### Computed Poisson's ratio and shear modulus for a set of crystals of space group Amm2

We calculated the Poisson's ratio and shear modulus of 13 crystals of space group Amm2 with GFN1-xTB as implemented in tblite 0.8.0, and the values are collected in the table.

| crystal | Poisson's ratio | shear modulus (GPa) |
|---|---|---|
| In8As5P3 | 0.36 | 18 |
| In4AsP3 | 0.34 | 22 |
| Si5GeSn2 | 0.33 | 31 |
| SiGe7 | 0.33 | 26 |
| Si5Ge2Sn | 0.31 | 33 |
| AlGa3SbAs3 | 0.31 | 26 |
| Ga4SbAs3 | 0.30 | 26 |
| Al4AsP3 | 0.28 | 36 |
| TiSi3C4 | 0.28 | 96 |
| Al2Ga2AsP3 | 0.26 | 34 |
| B4SbP3 | 0.19 | 114 |
| B8SbAsP6 | 0.18 | 125 |
| B4AsP3 | 0.17 | 133 |

The shear modulus was highest for B4AsP3 (133 GPa) and lowest for In8As5P3 (18 GPa). The Poisson's ratio tended to be lower where the shear modulus was higher, with some exceptions. For Si5GeSn2 and AlGa3SbAs3, the relation was reversed: Si5GeSn2 had the higher shear modulus (31 GPa, compared with 26 GPa), yet its Poisson's ratio (0.33) was higher than that of AlGa3SbAs3 (0.31).